Crystals of two elements: volume per atom and minimum direct gap

For 9 crystals of two elements, the volume per atom and minimum direct gap were calculated with revPBE+D3(BJ). The calculations were done in Quantum ESPRESSO 7.5. The table shows the results. The mean atomic mass is not a calculated result. It follows directly from the chemical formula.

```
crystal	structure	mean atomic mass (u)	volume per atom (Å³)	minimum direct gap (eV)
SiO2	I4_1/amd	20	8.526	7.12
CaO	rock salt	28	13.646	4.11
CdCl2	P4_2/nmc	61	25.087	2.76
MgTe	zinc blende	76	32.283	2.75
ZnS	P6_3mc	49	19.112	2.40
BaO	rock salt	77	21.469	2.18
CuBr	rock salt	72	18.254	1.51
ZnSe2	Pa-3	74	20.031	0.89
CdSe	zinc blende	96	28.316	0.69
```

Of all crystals in the table, MgTe has the largest volume per atom, at 32.283 Å³. SiO2 has the smallest volume per atom, at 8.526 Å³. The columns for volume per atom and mean atomic mass show a trend. The mean atomic mass mostly increases as the volume per atom increases. One exception can be seen when CdCl2 is compared with ZnSe2. CdCl2 has the larger volume per atom, 25.087 Å³ against 20.031 Å³. But its mean atomic mass is lower, 61 u against 74 u. Of the crystals in the table, 3 contain oxygen. Their mean volume per atom is 14.547 Å³. The mean volume per atom of all others is 23.847 Å³.